The following table gathers calculated values of the Debye temperature, Young's modulus and linear thermal expansion coefficient at 300 K for 12 crystals of space group Fm-3m. All of them come from PET-OMAD-S calculations carried out in UPET.

| crystal | elastic Debye temperature (K) | Young's modulus (GPa) | linear thermal expansion at 300 K (×10⁻⁶/K) |
|---|---|---|---|
| TaV3 | 146 | 31.1 | 10 |
| Nb3V | 194 | 51.0 | 9 |
| Nb3W | 229 | 97.1 | 7 |
| Sr6BiSbN2 | 310 | 102.1 | 12 |
| Cu6AuPd | 319 | 149.7 | 15 |
| Cu6AuPt | 304 | 154.2 | 15 |
| Sc6In2CN | 516 | 196.2 | 8 |
| TaMo3 | 349 | 226.7 | 5 |
| Ba2TiSnO6 | 535 | 245.2 | 10 |
| W3Mo | 342 | 299.2 | 5 |
| TiTaRh6 | 462 | 359.4 | 8 |
| NbVIr6 | 445 | 500.7 | 8 |

In this set, no crystal exceeds NbVIr6 in Young's modulus (500.7 GPa), and none falls below TaV3 (31.1 GPa). There is a general tendency for the Debye temperature to be higher where the Young's modulus is higher. One exception is W3Mo: its Young's modulus of 299.2 GPa is higher than that of Sc6In2CN (196.2 GPa), but its Debye temperature, 342 K, is lower than the 516 K of Sc6In2CN. A further exception involves NbVIr6 and Ba2TiSnO6: NbVIr6 has the higher Young's modulus (500.7 GPa against 245.2 GPa), yet its Debye temperature is lower than that of Ba2TiSnO6 (445 K against 535 K).